Calculated surface energy, band gap and mean nearest-neighbour distance for films with (010) faces

This table lists the surface energy, band gap and mean nearest-neighbour distance of 16 films with (010) faces. All values were calculated with r2SCAN+D3(BJ)-ATM in the unnamed plane-wave code.

```
crystal,crystal structure,film,surface energy (J/m²),band gap (eV),mean nearest-neighbour distance (Å)
RuPSe(010),P2_1/c,8.9 Å,1.474,0.00,2.32
Nb2AsP(010),Imm2,11.9 Å,2.909,0.00,2.52
Ba6NO3F2(010),C2/m,5.9 Å,0.597,0.00,2.58
Nb2Se3(010),P2_1/m,6.9 Å,1.004,0.00,2.48
Al2Cu(010),Cmcm,11.7 Å,1.472,0.00,2.62
Y2ScInN4(010),C2/m,5.0 Å,2.680,0.29,2.19
TaNO(010),P2_1/c,10.1 Å,3.619,0.92,1.98
AlGaIn4As6(010),Cm,18.9 Å,0.717,0.94,2.51
In2O3(010),Pbcn,5.5 Å,1.646,1.09,2.08
AlGa3As2P2(010),Cm,7.9 Å,0.950,1.43,2.35
Ga2O3(010),Pbcn,10.0 Å,1.918,1.62,1.91
SrCa4O5(010),C2/m,5.1 Å,1.871,1.83,2.31
HfSiO4(010),Cmmm,6.5 Å,1.300,2.65,1.81
TaNbO5(010),P2_1/m,7.7 Å,0.868,2.96,1.86
Na5LiC6(010),Imm2,12.1 Å,0.536,3.72,1.87
YNbO4(010),C2/c,10.9 Å,1.448,3.95,1.93
```

The mean nearest-neighbour distance spans a range from 1.81 Å for HfSiO4(010) to 2.62 Å for Al2Cu(010). In most cases a larger band gap goes with a smaller mean nearest-neighbour distance.

Compare AlGaIn4As6(010) with RuPSe(010). The band gap is 0.94 eV for AlGaIn4As6(010) and 0.00 eV for RuPSe(010). By the tendency, you would expect the opposite of what we find: the mean nearest-neighbour distance of AlGaIn4As6(010) is larger, 2.51 Å against 2.32 Å. AlGa3As2P2(010) against Y2ScInN4(010) breaks the tendency too. The band gap is 1.43 eV for AlGa3As2P2(010) and 0.29 eV for Y2ScInN4(010), so AlGa3As2P2(010) has the larger band gap. Even so, AlGa3As2P2(010) has the larger mean nearest-neighbour distance, with 2.35 Å against 2.19 Å.